Crystals of three elements: formation energy, mean nearest-neighbour distance and minimum direct gap

For 21 crystals of three elements, I calculated formation energy, mean nearest-neighbour distance and minimum direct gap with r2SCAN in the unnamed plane-wave code, and the table collects them. Unlike the other columns, the mean atomic mass follows from the formula alone.

```
crystal            mean atomic mass (u)  formation energy (eV/atom)  mean nearest-neighbour distance (Å)  minimum direct gap (eV)
Cs2SiF6 (Fm-3m)                    45.3                       −3.43                                2.030                      8.1
Sr3V2O8 (R-3m)                     37.9                       −3.13                                1.883                      4.3
Sr3CaO4 (Pm-3m)                    45.9                       −3.00                                2.541                      3.8
Mg4BeSe5 (I-4)                     50.1                       −1.34                                2.414                      3.5
MgZrO3 (P4mm)                      32.7                       −3.02                                2.008                      3.3
WGeO5 (I4mm)                       48.1                       −1.85                                1.801                      2.7
KIn2Cl3 (Immm)                     62.5                       −1.35                                3.144                      2.5
AlCuS2 (I-42d)                     38.7                       −0.99                                2.274                      2.3
GaAlP2 (Pmc2_1)                    39.7                       −0.63                                2.363                      1.9
BaTiS4 (C2/c)                      52.2                       −1.55                                2.330                      1.8
SrSnS2 (P2_1/c)                    67.6                       −1.51                                2.700                      1.7
Sr3Bi2O8 (R-3m)                    62.2                       −1.89                                2.086                      1.7
ScBiO3 (I4/mcm)                    60.4                       −2.40                                2.139                      1.7
Al3Ga2As5 (R3m)                    59.5                       −0.56                                2.456                      1.5
Al7Sb4As3 (Cm)                     64.3                       −0.40                                2.533                      1.4
AlInO3 (I4/mcm)                    38.0                       −2.38                                1.934                      1.4
Pb3Se2S (C2/m)                    135.3                       −0.68                                3.034                      0.7
WMoO6 (Pmma)                       47.0                       −2.11                                1.896                      0.5
Ag2GeTe3 (Cmc2_1)                 111.9                       −0.09                                2.652                      0.3
Si4GeSn3 (Cm)                      67.6                        0.11                                2.462                      0.3
In5As4P (Cm)                       90.5                       −0.39                                2.612                      0.3
```

By and large, the formation energy is lower for crystals whose minimum direct gap is larger. Against the tendency, GaAlP2 and WMoO6 stand the other way round in formation energy: GaAlP2 has the larger minimum direct gap (1.9 eV vs. 0.5 eV), but a formation energy of −0.63 eV/atom, which is higher than −2.11 eV/atom.